The table below lists the density of states near the Fermi level, surface energy and work function of 10 films that contain carbon, all calculated with PBE in SIESTA 5.4.2.

| crystal | crystal structure | film | DOS within 0.2 eV of the Fermi level (states/eV per atom) | surface energy (J/m²) | work function (eV) |
|---|---|---|---|---|---|
| Zr2CN(11-20) | R-3m | 8.2 Å | 0.27 | 3.038 | 2.63 |
| ZrTaCN(11-20) | P3m1 | 7.9 Å | 0.46 | 3.088 | 3.07 |
| Nb3VC2N2(11-20) | P-6m2 | 9.1 Å | 0.56 | 1.742 | 3.14 |
| NbC(10-10) | NiAs type | 16.2 Å | 0.48 | 2.597 | 3.16 |
| HfNbC2(11-20) | P-6m2 | 6.4 Å | 0.61 | 3.418 | 3.17 |
| ZrC(001) | rock salt | 7.1 Å | 0.19 | 1.713 | 3.54 |
| NbVC2(110) | P4/mmm | 6.5 Å | 0.63 | 1.391 | 3.58 |
| WMoC(100) | I-4m2 | 4.3 Å | 0.56 | 2.313 | 3.84 |
| VC(001) | rock salt | 6.3 Å | 0.60 | 1.337 | 3.98 |
| Fe3C2(110) | I4/mmm | 8.0 Å | 0.67 | 0.715 | 4.74 |

As a rule, though with exceptions, the density of states near the Fermi level is higher where the work function is larger. ZrC(001) and Nb3VC2N2(11-20) go against this. ZrC(001) has the larger work function of the two (3.54 eV against 3.14 eV), yet its density of states near the Fermi level is lower: 0.19 states/eV per atom against 0.56 states/eV per atom. The 3 crystals that contain zirconium have a mean density of states near the Fermi level of 0.31 states/eV per atom, the others one of 0.59 states/eV per atom. With work function values of 3.54 eV and 3.58 eV, ZrC(001) and NbVC2(110) are almost level. Their density of states near the Fermi level is not, at 0.19 states/eV per atom for ZrC(001) and 0.63 states/eV per atom for NbVC2(110). Fe3C2(110) has the highest density of states near the Fermi level in the table at 0.67 states/eV per atom, and ZrC(001) the lowest at 0.19 states/eV per atom.